# Crystals that contain strontium: transverse speed of sound and maximum zone-centre phonon frequency without LO shift

This section looks at 12 crystals that contain strontium. For each of them, the transverse speed of sound and maximum zone-centre phonon frequency without LO shift were calculated with r2SCAN, using VASP.

| crystal | transverse speed of sound (km/s) | max. phonon at Γ, no LO shift (cm⁻¹) |
|---|---|---|
| SrAlGeH (P3m1) | 3.3 | 1307.1 |
| SrH2 (Pnma) | 2.8 | 1081.4 |
| SrWO3 (cubic perovskite) | 3.2 | 663.2 |
| SrHfO3 (cubic perovskite) | 3.8 | 594.8 |
| SrZrO3 (cubic perovskite) | 4.3 | 565.5 |
| SrAuO2 (P4/mmm) | 2.4 | 549.3 |
| SrSi2 (P4_332) | 3.2 | 410.4 |
| SrSi2 (P4_132) | 3.2 | 407.8 |
| SrGa2 (P6/mmm) | 2.7 | 220.2 |
| SrTiGaIr (F-43m) | 1.0 | 217.0 |
| SrPd2 (cubic Laves) | 2.1 | 211.3 |
| Sr3As2 (Fdd2) | 1.9 | 172.0 |

Of the crystals in the table, SrZrO3 has the highest transverse speed of sound, at 4.3 km/s, and SrTiGaIr has the lowest transverse speed of sound, at 1.0 km/s. When the crystals are compared, those with a higher maximum zone-centre phonon frequency without LO shift usually also show a higher transverse speed of sound, though there may be exceptions. SrH2 and SrZrO3 go against this tendency. SrH2 has the higher maximum zone-centre phonon frequency without LO shift of the two (1081.4 cm⁻¹ against 565.5 cm⁻¹), but its transverse speed of sound (2.8 km/s) is lower than that of SrZrO3 (4.3 km/s). Another case that does not fit is the comparison of SrAuO2 with SrSi2 (P4_132). Here SrAuO2 reaches a higher maximum zone-centre phonon frequency without LO shift of 549.3 cm⁻¹, compared with 407.8 cm⁻¹ for SrSi2 (P4_132), and yet its transverse speed of sound of 2.4 km/s is lower than the 3.2 km/s of SrSi2 (P4_132). Taking only the 4 crystals that contain oxygen, the mean transverse speed of sound comes out as 3.4 km/s, compared with 2.5 km/s for the remaining ones.